I ran PBE calculations in Quantum ESPRESSO 7.5 for 14 point defects in crystals that contain nitrogen, and the table gives the resulting density of states near the Fermi level, distance to the site's neighbours and change in volume per atom.

```
crystal,crystal structure,defect,DOS within 0.4 eV of the Fermi level (states/eV per atom),mean distance to neighbours (Å),change in volume (%)
Hf4CN,Cmmm,12.5% V,0.49,2.1119,-4.007
ScN,rock salt,12.5% C,0.20,2.2770,1.434
WMo7N8,P2/m,12.5% O,0.50,2.2585,0.841
TiN,rock salt,"Ta-doped, cell of 32 atoms",0.41,2.1489,0.932
WMoN2,Pmm2,25% S,0.55,2.3588,10.604
Hf3CN2,P-3m1,"16.7% Zr, +0.8% biaxial strain in the (0001) plane",0.27,2.3074,0.251
ZrHf4CN4,R3m,25% As,0.33,2.7333,12.094
Zr2HfN3,I4/mmm,"O-doped, cell of 30 atoms",0.33,2.3564,0.088
TaNbCN,P3m1,"25% O, −0.5% biaxial strain in the (0001) plane",0.37,2.2828,0.789
HfN,rock salt,25% W,0.39,2.2622,-3.108
Al2PN,R-3m,14.3% C,0.18,2.1269,-0.237
ZrTiN2,P4/mmm,25% Hf,0.44,2.2018,-0.445
Hf5NbC2N4,P-3m1,20% Zr,0.30,2.3166,0.560
Ti4CN3,R-3m,16.7% O,0.44,2.2044,0.632
```

At the upper end of the density of states near the Fermi level values is WMoN2 with 25% S with 0.55 states/eV per atom. At the lower end is Al2PN with 14.3% C with 0.18 states/eV per atom. Comparing the distance to the site's neighbours with the density of states near the Fermi level across the table, no consistent relation emerges. Although the distance to the site's neighbours is almost identical for WMoN2 with 25% S (2.3588 Å) and O-doped Zr2HfN3 (2.3564 Å), the density of states near the Fermi level differs markedly: 0.55 states/eV per atom against 0.33 states/eV per atom.